# Calculated band gaps for crystals that contain bismuth

Calculated values of the band gaps for 14 crystals that contain bismuth are collected in the table. The calculations used HSE06 in VASP 6.6.1. Before these calculations, the structures had been relaxed with another method, PBE. Only the formula is needed for the mean atomic mass, so it does not depend on the calculations.

| crystal | band gap (eV) | mean atomic mass (u) |
|---|---|---|
| NaLi2Bi3S6 (C2/m) | 2.07 | 71.3 |
| LiScBi2O7 (C2) | 1.93 | 52.9 |
| NaZr2BiO6 (P4mm) | 4.11 | 51.0 |
| BiSb3Te4Se2 (Pm) | 0.76 | 124.3 |
| SrCuBiSe3 (Cmcm) | 1.94 | 99.5 |
| TaBiO4 (Pbcn) | 4.09 | 75.7 |
| BiVO4 (Pbcn) | 3.80 | 54.0 |
| Mn2BiI (P-6m2) | 1.16 | 111.4 |
| BiSb (zinc blende) | 0.00 | 165.4 |
| NbBiO4 (Pnna) | 4.41 | 61.0 |
| Ga6BiPO14 (R3m) | 2.30 | 40.1 |
| Sc3BiTe4Se2 (Pm) | 1.64 | 101.2 |
| K2CuBiCl6 (Fm-3m) | 2.05 | 56.3 |
| LuTa2BiSe8 (Cm) | 1.05 | 114.8 |

In most cases, a crystal with a higher mean atomic mass has a smaller band gap. TaBiO4 goes against this tendency. Its mean atomic mass is higher than that of LiScBi2O7 (75.7 u against 52.9 u), yet its band gap, 4.09 eV, is larger than the 1.93 eV of LiScBi2O7. Compare NbBiO4 and Ga6BiPO14 as well. The mean atomic mass of NbBiO4 (61.0 u) is higher than that of Ga6BiPO14 (40.1 u), while the band gap of NbBiO4 is larger, with 4.41 eV against 2.30 eV. The 6 crystals that contain oxygen have a mean band gap of 3.44 eV. For the others, the mean is 1.33 eV.